For this report, 12 crystals that contain tin were studied. Their volume per atom, density and formation energy, as calculated with PBE in VASP, are shown in the table.

| crystal | volume per atom (Å³) | density (g/cm³) | formation energy (eV/atom) |
|---|---|---|---|
| Mg4HfSnO8 (P2/m) | 11.5 | 5.380 | -2.63 |
| Si4GeSnC4 (Cm) | 13.3 | 4.394 | 0.19 |
| ZrSn3O8 (P-4m2) | 14.4 | 5.540 | -2.04 |
| Ba3Hf2SnO9 (P-3m1) | 14.7 | 7.785 | -3.02 |
| Mn3CuAu2Sn2 (Amm2) | 17.0 | 10.513 | 0.10 |
| VGaSnC (P3m1) | 17.3 | 6.031 | 0.45 |
| Zn2Hg2SnS5 (Imm2) | 24.9 | 5.407 | -0.38 |
| In3CuAu2Sn6 (P-3m1) | 26.6 | 7.888 | -0.04 |
| GeSnPb2Cl8 (P2/m) | 27.7 | 4.441 | -0.99 |
| CdSnTeSe (P4/mmm) | 28.2 | 6.434 | -0.35 |
| WSnS5 (I4mm) | 33.9 | 3.239 | -0.07 |
| GeSn6Pb9 (R3m) | 40.0 | 6.882 | 0.18 |

The formation energy and the density do not seem to be related in any clear way for these crystals. Looking at the density, the two ends of the range are Mn3CuAu2Sn2 with 10.513 g/cm³ and WSnS5 with 3.239 g/cm³.